The following table holds 16 crystals of four elements together with their elastic constant C33, Young's modulus and elastic constant C11, all calculated by me with PET-OMat-S in UPET.

```
crystal             C33 (GPa)  Young's modulus (GPa)  C11 (GPa)
LiZnAsO4 (I-4)          75.16                   60.1      73.39
BaCaMo2O8 (I-4)         84.14                   61.7      99.79
Y2ZnPdSn4 (P4/mmm)      95.66                   62.1      83.42
Y2CoAgBi2 (R3m)        117.61                   88.3     111.62
Al3In4As4P3 (R3m)      120.84                   83.2     108.77
Mn2Al2GaPb (P4mm)      176.59                  110.8     125.63
La2VCuO6 (P4/mmm)      207.30                   79.3     289.02
Hf4Sn2CN (P-3m1)       256.04                  196.4     224.18
TiCoRuSi6 (I4mm)       257.30                  169.3     168.33
Mn3Co3AsP2 (P-62m)     263.60                  199.0     267.28
Zr2NbMo3N6 (P3m1)      341.76                  143.5     338.32
Fe2Co3Ni2Pt (R3m)      347.19                  225.2     346.30
Ti3Mo2C2N3 (R3m)       405.15                  343.8     443.57
ZrCo6SiGe5 (P-6m2)     427.47                  238.2     291.12
Hf2Ti2VN5 (I4mm)       485.09                  355.2     451.60
Hf2TiCrN4 (P-3m1)      500.18                  323.3     384.40
```

The Young's modulus ranges from 60.1 GPa for LiZnAsO4 up to 355.2 GPa for Hf2Ti2VN5. Crystals with a higher elastic constant C33 mostly have a higher Young's modulus as well. The tendency does not hold for La2VCuO6 and Y2CoAgBi2: although the elastic constant C33 of La2VCuO6 (207.30 GPa) is higher than that of Y2CoAgBi2 (117.61 GPa), the Young's modulus of La2VCuO6 (79.3 GPa) is lower than that of Y2CoAgBi2 (88.3 GPa).